Below are 10 films with (100) faces with their surface energy and mean nearest-neighbour distance, all computed at the PET-MAD-S 1.6+D3(BJ) level using UPET.

```
crystal         crystal structure    film  surface energy (J/m²)  mean nearest-neighbour distance (Å)
Al2SeS(100)                Pmn2_1   7.5 Å                    0.8                                 2.28
Sc5GaN6(100)                 C2/m  20.3 Å                    1.7                                 2.18
HfGeO4(100)                 I-4m2   7.7 Å                    1.2                                 1.87
SrHfO3(100)                  Pnma  11.5 Å                    1.7                                 2.10
CsLiTeO4(100)                 I-4   6.0 Å                    0.3                                 1.96
Ga3As2P(100)               Pmn2_1   5.9 Å                    0.9                                 2.38
LaVO4(100)               I4_1/amd  11.3 Å                    0.7                                 1.82
Sr2ZrTiO6(100)               I4/m   8.4 Å                    1.5                                 2.04
ZnCd2Te3(100)               I-4m2   6.9 Å                    0.4                                 2.70
YSc2InN4(100)               I-4m2   6.9 Å                    1.4                                 2.23
```

Of all entries, ZnCd2Te3(100) has the largest mean nearest-neighbour distance, at 2.70 Å, and LaVO4(100) the smallest, at 1.82 Å. Here the mean nearest-neighbour distance does not follow the surface energy in any obvious way.